## Table of formation energy and volume per atom for crystals of three elements

The table below collects the formation energy and volume per atom for 8 crystals of three elements. Every value comes from a PBE calculation carried out in VASP.

| crystal | formation energy (eV/atom) | volume per atom (Å³) |
|---|---|---|
| VRhGe (P2_1/m) | -0.41 | 14.7 |
| FeCoPt2 (I-4m2) | -0.14 | 13.7 |
| CdCo6P4 (P-6m2) | -0.48 | 11.6 |
| LaAlSe3 (R3c) | -1.27 | 32.2 |
| Ta2NbAl9 (C2/m) | -0.36 | 16.0 |
| Tm2Ga3Co (P6_3/mmc) | -0.53 | 17.9 |
| Sc3AlC (Pm-3m) | -0.62 | 18.4 |
| Nb3Ni2Ir (Pmma) | -0.27 | 15.1 |

Looking at the volume per atom and the formation energy side by side, one tends to fall as the other rises: a larger volume per atom mostly comes with a lower formation energy. Set against CdCo6P4, Nb3Ni2Ir breaks the pattern: with 15.1 Å³ its volume per atom is larger than the 11.6 Å³ of CdCo6P4, but with -0.27 eV/atom its formation energy is higher than the -0.48 eV/atom of CdCo6P4. Splitting the table into the 3 crystals that contain aluminium and all others gives mean formation energies of -0.75 eV/atom and -0.37 eV/atom, respectively. The formation energy ranges from -1.27 eV/atom for LaAlSe3 up to -0.14 eV/atom for FeCoPt2.